For 19 point defects in crystals that contain germanium, the distance to the site's neighbours, density of states near the Fermi level and change in volume per atom come from calculations with PBEsol in GPAW 26.7.0. The table collects them.

```json
[
  {"crystal": "Ge2PbC3", "crystal structure": "P3m1", "defect": "Al-doped, cell of 24 atoms", "mean distance to neighbours (Å)": 2.0152, "DOS within 0.4 eV of the Fermi level (states/eV per atom)": 0.21, "change in volume (%)": -2.5},
  {"crystal": "Ge3C", "crystal structure": "P-4m2", "defect": "8.33% Ga", "mean distance to neighbours (Å)": 2.1306, "DOS within 0.4 eV of the Fermi level (states/eV per atom)": 0.13, "change in volume (%)": 0.0},
  {"crystal": "Si2Ge5C", "crystal structure": "P3m1", "defect": "20% In", "mean distance to neighbours (Å)": 2.1878, "DOS within 0.4 eV of the Fermi level (states/eV per atom)": 0.18, "change in volume (%)": 4.1},
  {"crystal": "Si3Ge4C", "crystal structure": "R3m", "defect": "As-doped, cell of 32 atoms", "mean distance to neighbours (Å)": 2.4034, "DOS within 0.4 eV of the Fermi level (states/eV per atom)": 0.14, "change in volume (%)": 0.1},
  {"crystal": "Si2GeSnC2", "crystal structure": "P3m1", "defect": "25% Ga", "mean distance to neighbours (Å)": 2.4133, "DOS within 0.4 eV of the Fermi level (states/eV per atom)": 0.16, "change in volume (%)": -0.1},
  {"crystal": "Si2Ge5Sn", "crystal structure": "P3m1", "defect": "P-doped, cell of 32 atoms", "mean distance to neighbours (Å)": 2.4270, "DOS within 0.4 eV of the Fermi level (states/eV per atom)": 0.15, "change in volume (%)": -0.2},
  {"crystal": "Si3Ge3SnC", "crystal structure": "Pm", "defect": "8.33% As", "mean distance to neighbours (Å)": 2.4872, "DOS within 0.4 eV of the Fermi level (states/eV per atom)": 0.19, "change in volume (%)": 0.3},
  {"crystal": "Ge4Sn", "crystal structure": "Imm2", "defect": "12.5% As", "mean distance to neighbours (Å)": 2.4895, "DOS within 0.4 eV of the Fermi level (states/eV per atom)": 0.20, "change in volume (%)": 1.4},
  {"crystal": "GeSn", "crystal structure": "zinc blende", "defect": "25% Al", "mean distance to neighbours (Å)": 2.5056, "DOS within 0.4 eV of the Fermi level (states/eV per atom)": 0.30, "change in volume (%)": -4.4},
  {"crystal": "Ge5Sn7", "crystal structure": "Cm", "defect": "14.3% As", "mean distance to neighbours (Å)": 2.5840, "DOS within 0.4 eV of the Fermi level (states/eV per atom)": 0.25, "change in volume (%)": -2.2},
  {"crystal": "Ti5Ge3", "crystal structure": "P6_3/mcm", "defect": "10% V", "mean distance to neighbours (Å)": 2.5971, "DOS within 0.4 eV of the Fermi level (states/eV per atom)": 0.72, "change in volume (%)": -1.5},
  {"crystal": "Si4GeSn3", "crystal structure": "P-43m", "defect": "8.33% Sb", "mean distance to neighbours (Å)": 2.6127, "DOS within 0.4 eV of the Fermi level (states/eV per atom)": 0.24, "change in volume (%)": 0.3},
  {"crystal": "Si3Ge2SnC2", "crystal structure": "Pmm2", "defect": "Sb-doped, +3% biaxial strain in the (001) plane, cell of 32 atoms", "mean distance to neighbours (Å)": 2.6144, "DOS within 0.4 eV of the Fermi level (states/eV per atom)": 0.23, "change in volume (%)": 1.5},
  {"crystal": "Pt2SiGe", "crystal structure": "P2_1/m", "defect": "25% Zn", "mean distance to neighbours (Å)": 2.7139, "DOS within 0.4 eV of the Fermi level (states/eV per atom)": 0.28, "change in volume (%)": 0.6},
  {"crystal": "Ti2SiGe", "crystal structure": "Cmmm", "defect": "12.5% Nb", "mean distance to neighbours (Å)": 2.8085, "DOS within 0.4 eV of the Fermi level (states/eV per atom)": 0.61, "change in volume (%)": 1.1},
  {"crystal": "Pd3Pt3Si2Ge", "crystal structure": "Amm2", "defect": "11.1% Cd", "mean distance to neighbours (Å)": 2.8230, "DOS within 0.4 eV of the Fermi level (states/eV per atom)": 0.15, "change in volume (%)": 1.2},
  {"crystal": "PdPtSiGe", "crystal structure": "Pmn2_1", "defect": "25% Bi", "mean distance to neighbours (Å)": 2.8608, "DOS within 0.4 eV of the Fermi level (states/eV per atom)": 0.33, "change in volume (%)": 6.6},
  {"crystal": "NaAlGe", "crystal structure": "P4/nmm", "defect": "12.5% Hf", "mean distance to neighbours (Å)": 3.2440, "DOS within 0.4 eV of the Fermi level (states/eV per atom)": 0.32, "change in volume (%)": -0.6},
  {"crystal": "SrPtGe3", "crystal structure": "I4mm", "defect": "11.1% Ca", "mean distance to neighbours (Å)": 3.3848, "DOS within 0.4 eV of the Fermi level (states/eV per atom)": 0.32, "change in volume (%)": -0.3}
]
```

Crystals with a higher density of states near the Fermi level mostly have a larger distance to the site's neighbours as well. GeSn with 25% Al and Pd3Pt3Si2Ge with 11.1% Cd break the tendency. With 0.30 states/eV per atom, GeSn with 25% Al has a higher density of states near the Fermi level than Pd3Pt3Si2Ge with 11.1% Cd, which has 0.15 states/eV per atom. Yet the distance to the site's neighbours of GeSn with 25% Al, 2.5056 Å, is smaller than that of Pd3Pt3Si2Ge with 11.1% Cd, 2.8230 Å. The density of states near the Fermi level ranges from 0.13 states/eV per atom for Ge3C with 8.33% Ga to 0.72 states/eV per atom for Ti5Ge3 with 10% V.